For 20 crystals of space group Immm, volume per atom, formation energy and net spin moment per atom outside the frozen 4f shells were calculated with PBE+U, using VASP. The results are tabulated below.

<table>
<tr><th>crystal</th><th>volume per atom (Å³)</th><th>formation energy (eV/atom)</th><th>net moment per atom, without frozen 4f (μB)</th></tr>
<tr><td>Gd4Tb8Co5Bi</td><td>25.2</td><td>-0.248</td><td>1.570</td></tr>
<tr><td>Gd2TmPd4Ge4</td><td>19.2</td><td>-0.851</td><td>1.307</td></tr>
<tr><td>NdEu2Cd11</td><td>26.1</td><td>-0.250</td><td>1.042</td></tr>
<tr><td>NdMn5Cu2O12</td><td>10.5</td><td>-1.979</td><td>0.999</td></tr>
<tr><td>NdGd2Al12</td><td>20.4</td><td>-0.261</td><td>0.969</td></tr>
<tr><td>SmEu2Ru6Sn5</td><td>21.2</td><td>-0.209</td><td>0.945</td></tr>
<tr><td>PrGdAl4Ir2</td><td>20.6</td><td>-0.701</td><td>0.932</td></tr>
<tr><td>Nd2EuZn11</td><td>19.3</td><td>-0.310</td><td>0.536</td></tr>
<tr><td>EuTb2Zn11</td><td>18.6</td><td>-0.312</td><td>0.534</td></tr>
<tr><td>Pr2GdGa12</td><td>20.6</td><td>-0.397</td><td>0.495</td></tr>
<tr><td>TmMn3Fe4O12</td><td>10.6</td><td>-2.071</td><td>0.200</td></tr>
<tr><td>Eu2TmFe6Sn5</td><td>20.2</td><td>-0.164</td><td>0.110</td></tr>
<tr><td>Eu2DyFe6Sn5</td><td>20.4</td><td>-0.172</td><td>0.108</td></tr>
<tr><td>Gd2Ho4AlNi2</td><td>24.8</td><td>-0.309</td><td>0.000</td></tr>
<tr><td>EuTmPd2Ge4</td><td>20.3</td><td>-0.711</td><td>0.000</td></tr>
<tr><td>GdErIr2Ge4</td><td>19.3</td><td>-0.766</td><td>0.000</td></tr>
<tr><td>Gd2TmGa8Ag3</td><td>19.4</td><td>-0.431</td><td>0.000</td></tr>
<tr><td>GdTbPt2Si4</td><td>18.3</td><td>-0.964</td><td>0.000</td></tr>
<tr><td>GdTbOs2Sn4</td><td>23.7</td><td>-0.257</td><td>0.000</td></tr>
<tr><td>EuDyRh2As4</td><td>20.1</td><td>-0.899</td><td>0.000</td></tr>
</table>

Formation energy is highest for Eu2TmFe6Sn5, at -0.164 eV/atom, and lowest for TmMn3Fe4O12, at -2.071 eV/atom. Volume per atom and formation energy tend to rise together: where volume per atom is larger, formation energy is usually higher.

Gd2Ho4AlNi2 and Eu2TmFe6Sn5 go against this tendency. Gd2Ho4AlNi2 has the larger volume per atom (24.8 Å³ against 20.2 Å³), yet its formation energy is lower: -0.309 eV/atom against -0.164 eV/atom. Averaged over the 4 crystals that contain tin, formation energy is -0.201 eV/atom. Over the remaining crystals it is -0.716 eV/atom.